## Point defects in crystals that contain bismuth: change in volume per atom, distance to the site's neighbours and maximum gap near the Fermi level

The following table contains the change in volume per atom, distance to the site's neighbours and maximum gap near the Fermi level of 14 point defects in crystals that contain bismuth. None of the values are measured. They were obtained from calculations with r2SCAN+D3(BJ)-ATM in the unnamed code.

```json
[
  {"crystal": "BiSb3Te3S3", "crystal structure": "R3m", "defect": "8.33% P", "change in volume (%)": -1.6, "mean distance to neighbours (Å)": 2.63, "max. gap near the Fermi level (eV)": 0.4},
  {"crystal": "Bi2TeI", "crystal structure": "R-3m", "defect": "P-doped, cell of 32 atoms", "change in volume (%)": -2.8, "mean distance to neighbours (Å)": 2.73, "max. gap near the Fermi level (eV)": 0.5},
  {"crystal": "AlCdBiTe", "crystal structure": "R3m", "defect": "P-doped, cell of 28 atoms", "change in volume (%)": -2.3, "mean distance to neighbours (Å)": 2.45, "max. gap near the Fermi level (eV)": 0.5},
  {"crystal": "BiSbTe2Se", "crystal structure": "P-1", "defect": "P-doped, cell of 30 atoms", "change in volume (%)": -1.9, "mean distance to neighbours (Å)": 2.67, "max. gap near the Fermi level (eV)": 0.5},
  {"crystal": "Sr2ZnBiP", "crystal structure": "P2_1/m", "defect": "Sb-doped, cell of 30 atoms", "change in volume (%)": -0.5, "mean distance to neighbours (Å)": 2.65, "max. gap near the Fermi level (eV)": 0.6},
  {"crystal": "InBi3Se6", "crystal structure": "Cm", "defect": "Hf-doped, cell of 30 atoms", "change in volume (%)": -0.4, "mean distance to neighbours (Å)": 2.71, "max. gap near the Fermi level (eV)": 0.7},
  {"crystal": "BiAs2S4", "crystal structure": "P1", "defect": "Te-doped, cell of 28 atoms", "change in volume (%)": 2.0, "mean distance to neighbours (Å)": 2.68, "max. gap near the Fermi level (eV)": 0.7},
  {"crystal": "LaBiTe2O", "crystal structure": "P4/nmm", "defect": "Se-doped, cell of 30 atoms", "change in volume (%)": -1.1, "mean distance to neighbours (Å)": 2.65, "max. gap near the Fermi level (eV)": 0.7},
  {"crystal": "GeBiTe3", "crystal structure": "P-31m", "defect": "Se-doped, cell of 30 atoms", "change in volume (%)": -0.8, "mean distance to neighbours (Å)": 2.37, "max. gap near the Fermi level (eV)": 0.7},
  {"crystal": "Bi2Te3", "crystal structure": "R-3m", "defect": "Si-doped, cell of 35 atoms", "change in volume (%)": -2.7, "mean distance to neighbours (Å)": 3.00, "max. gap near the Fermi level (eV)": 0.8},
  {"crystal": "Bi2Se3", "crystal structure": "R-3m", "defect": "Sr-doped, cell of 35 atoms", "change in volume (%)": -0.1, "mean distance to neighbours (Å)": 3.07, "max. gap near the Fermi level (eV)": 0.9},
  {"crystal": "Bi2SiO5", "crystal structure": "Cmc2_1", "defect": "Sb-doped, cell of 32 atoms", "change in volume (%)": 5.5, "mean distance to neighbours (Å)": 1.96, "max. gap near the Fermi level (eV)": 1.8},
  {"crystal": "BiVO4", "crystal structure": "I4_1/amd", "defect": "S-doped, cell of 36 atoms", "change in volume (%)": 3.8, "mean distance to neighbours (Å)": 2.10, "max. gap near the Fermi level (eV)": 2.6},
  {"crystal": "Al4Bi2O9", "crystal structure": "Pbam", "defect": "Zn-doped, cell of 30 atoms", "change in volume (%)": 2.1, "mean distance to neighbours (Å)": 2.04, "max. gap near the Fermi level (eV)": 3.1}
]
```

The maximum gap near the Fermi level and the change in volume per atom tend to rise together: most crystals with a larger maximum gap near the Fermi level also have a larger change in volume per atom. A case that does not fit is that of Si-doped Bi2Te3 and Sb-doped Sr2ZnBiP. The maximum gap near the Fermi level is 0.8 eV for Si-doped Bi2Te3 and 0.6 eV for Sb-doped Sr2ZnBiP, and the change in volume per atom is −2.7 % and −0.5 %, so the crystal with the larger maximum gap near the Fermi level here has the smaller change in volume per atom. Among the crystals in the table, Zn-doped Al4Bi2O9 has the largest maximum gap near the Fermi level, at 3.1 eV, and BiSb3Te3S3 with 8.33% P the smallest, at 0.4 eV. If the table is divided into the 4 crystals that contain oxygen and the others, the mean maximum gap near the Fermi level of the two groups is 2.0 eV and 0.6 eV respectively.